This table collects PBEsol results for the shear modulus, c-axis thermal expansion coefficient at 300 K, c-axis phonon-limited electron mobility at 300 K and c-axis lattice thermal conductivity at 300 K of 7 crystals that contain nitrogen. I performed the calculations with Quantum ESPRESSO 7.5. The mobility also draws on other calculations: HSE06 bands from VASP, and GGA electron–phonon couplings from Quantum ESPRESSO.

| crystal | shear modulus (GPa) | c-axis thermal expansion coefficient at 300 K (×10⁻⁶/K) | c-axis phonon-limited electron mobility at 300 K (cm²/(V s)) | c-axis lattice thermal conductivity at 300 K (W/(m K)) |
|---|---|---|---|---|
| InAlN2 (R3m) | 75 | 2.87 | 1360 | 60.2 |
| CdGeN2 (R-3m) | 83 | 11.61 | 1016 | 4.8 |
| AlBAsN (R3m) | 104 | 3.17 | 437 | 86.7 |
| GaAlN2 (R3m) | 111 | 3.55 | 1320 | 110.9 |
| Sc2GaN3 (P-3m1) | 118 | 9.96 | 368 | 7.9 |
| B2PN (P-4m2) | 214 | 2.11 | 70 | 125.0 |
| B3AsN2 (I-4m2) | 224 | 3.36 | 170 | 59.5 |

Crystals with a higher c-axis lattice thermal conductivity at 300 K tend to have a smaller c-axis thermal expansion coefficient at 300 K. An exception is found for GaAlN2 and InAlN2: the c-axis lattice thermal conductivity at 300 K of GaAlN2 is higher (110.9 W/(m K) against 60.2 W/(m K)), yet its c-axis thermal expansion coefficient at 300 K is larger (3.55 ×10⁻⁶/K against 2.87 ×10⁻⁶/K). Of all entries, B2PN has the highest c-axis lattice thermal conductivity at 300 K (125.0 W/(m K)) and CdGeN2 the lowest (4.8 W/(m K)). Among the crystals, 3 contain boron. Their mean c-axis lattice thermal conductivity at 300 K is 90.4 W/(m K), compared with 46.0 W/(m K) for the others.